Listed below are 8 crystals of space group Amm2 with their formation energy, volume per atom and effective electron mass, as calculated with r2SCAN+rVV10 in VASP. The column of mean atomic masses was obtained from the formulas, not from the calculations.

```
crystal,formation energy (eV/atom),volume per atom (Å³),mean atomic mass (u),electron mass (mₑ)
GaBN2,-0.70,10.954,27,0.550
Al2B4As3N3,-0.15,15.187,30,0.604
Ga2BN3,-0.63,11.532,32,0.410
KNaTa2O6,-2.98,12.455,52,0.417
RbNaTa2O6,-2.93,12.643,57,0.424
CsNaTa2O6,-2.84,13.140,61,0.506
Ge2SeS,-0.20,21.356,64,0.262
SnPbSeS,-0.56,26.286,109,0.211
```

Of the crystals listed, Al2B4As3N3 had the largest effective electron mass, 0.604 mₑ, and SnPbSeS had the smallest effective electron mass, 0.211 mₑ. A higher mean atomic mass mostly went together with a smaller effective electron mass. Compared with Ga2BN3, CsNaTa2O6 had a higher mean atomic mass, 61 u against 32 u, but a larger effective electron mass, 0.506 mₑ against 0.410 mₑ, contrary to the tendency. Averaged over the 3 crystals that contain boron, the effective electron mass was 0.521 mₑ, and over the rest 0.364 mₑ.